### Results for crystals of space group R-3m: density of states near the Fermi level and net spin moment per atom

The density of states near the Fermi level and net spin moment per atom of 9 crystals of space group R-3m were computed at the PBEsol level with VASP 6.6.1. The table below gives the results. All structures were taken from prior relaxations with PBE. Unlike the other columns, the mean atomic mass came from the formula rather than from the calculations.

| crystal | DOS within 0.2 eV of the Fermi level (states/eV per atom) | mean atomic mass (u) | net moment per atom (μB) |
|---|---|---|---|
| LiMnS2 | 0.4 | 31 | 1.00 |
| Fe4Ni | 1.1 | 56 | 2.17 |
| Fe3Ni2 | 1.2 | 57 | 1.86 |
| Fe3Co2 | 0.8 | 57 | 2.25 |
| Fe2Co3Ni3 | 1.5 | 58 | 1.54 |
| Co3Ni3Cu2 | 1.4 | 60 | 0.83 |
| Ni3Sn | 1.5 | 74 | 0.26 |
| CoRu4 | 1.3 | 93 | 0.28 |
| GaTlCo4Re2 | 1.0 | 110 | 0.43 |

Where the net spin moment per atom was larger, the mean atomic mass was usually lower. Fe3Co2 and LiMnS2 went against this tendency. Fe3Co2 had the larger net spin moment per atom (2.25 μB against 1.00 μB), yet its mean atomic mass (57 u) was higher than that of LiMnS2 (31 u). The largest net spin moment per atom in the table belonged to Fe3Co2 (2.25 μB), the smallest to Ni3Sn (0.26 μB). Averaged over the 4 crystals that contain iron, the net spin moment per atom was 1.96 μB, against 0.56 μB for the rest.